# Data brief: outward shift of the neighbours, gap between filled and empty levels and maximum shift of a host atom of oxygen vacancies

Using Quantum ESPRESSO 7.5, PBEsol calculations were carried out for 10 oxygen vacancies. The table holds their calculated outward shift of the neighbours, gap between filled and empty levels and maximum shift of a host atom.

```
crystal   crystal structure                                                                defect  mean outward shift of neighbours (Å)  gap between filled and empty levels (eV)  max. shift of a host atom (Å)
NaVO2                  R-3m  O vacancy, +1.5% biaxial strain in the (001) plane, cell of 35 atoms                                −0.060                                      0.00                            0.1
GaInCdO4                R3m                            O vacancy (next to 3 Ga), cell of 27 atoms                                −0.035                                      0.07                            0.1
HfTiO4                 C2/m                             O vacancy (site 2 of 4), cell of 35 atoms                                 0.013                                      0.11                            0.1
ZnPbO2               P4/nmm                            O vacancy (next to 4 Pb), cell of 31 atoms                                −0.088                                      0.17                            0.1
ZrO2                 P2_1/c                             O vacancy (3-fold site), cell of 23 atoms                                 0.003                                      0.53                            0.1
CuAuO                  Cmme                                           O vacancy, cell of 23 atoms                                −0.350                                      0.59                            0.4
Mg3ZnO4                R-3m                   O vacancy (next to 3 Mg and 3 Zn), cell of 31 atoms                                −0.040                                      2.04                            0.1
Zr3GeO8               I-42m                             O vacancy (4-fold site), cell of 23 atoms                                −0.306                                      2.76                            0.3
LiAlO2             P4_12_12                                           O vacancy, cell of 31 atoms                                 0.013                                      3.51                            0.3
SiO2                 C222_1                             O vacancy (site 1 of 3), cell of 35 atoms                                −0.313                                      5.37                            0.9
```

Crystals with a larger maximum shift of a host atom mostly had a larger gap between filled and empty levels as well. The O vacancy in CuAuO (maximum shift of a host atom 0.4 Å, gap between filled and empty levels 0.59 eV) and the O vacancy in Zr3GeO8 (maximum shift of a host atom 0.3 Å, gap between filled and empty levels 2.76 eV) did not fit: the crystal with the larger maximum shift of a host atom had the smaller gap between filled and empty levels. The gap between filled and empty levels was largest for the O vacancy in SiO2, with 5.37 eV, and smallest for the O vacancy in NaVO2, with 0.00 eV.